Listed below are 18 crystals of the CdI2 type together with their lattice parameter a and formation energy, as calculated with PET-MAD-S 1.6 in UPET.

\begin{tabular}{lrr}
\hline
crystal & a (Å) & formation energy (eV/atom) \\
\hline
TaW2 & 4.537 & -0.071 \\
TiW2 & 4.461 & -0.142 \\
PtBi2 & 4.187 & -0.213 \\
BaSi2 & 4.048 & -0.438 \\
IrTe2 & 3.963 & -0.310 \\
Al2Pb & 3.210 & 0.307 \\
Nb2C & 3.129 & -0.614 \\
Ta2C & 3.118 & -0.718 \\
Al2Sn & 3.106 & 0.249 \\
NbMo2 & 3.080 & 0.345 \\
Ag2F & 2.999 & -0.854 \\
Al2Ge & 2.905 & 0.200 \\
Al2Ga & 2.867 & 0.053 \\
V2C & 2.866 & -0.597 \\
Li2F & 2.850 & -2.034 \\
RhRu2 & 2.674 & 0.064 \\
Cu2Rh & 2.609 & 0.040 \\
Cu2Ru & 2.590 & 0.209 \\
\hline
\end{tabular}

Knowing the lattice parameter a of a crystal here tells us little about its formation energy, since the two do not appear to be related in any clear way. The formation energy is highest for NbMo2 (0.345 eV/atom) and lowest for Li2F (-2.034 eV/atom).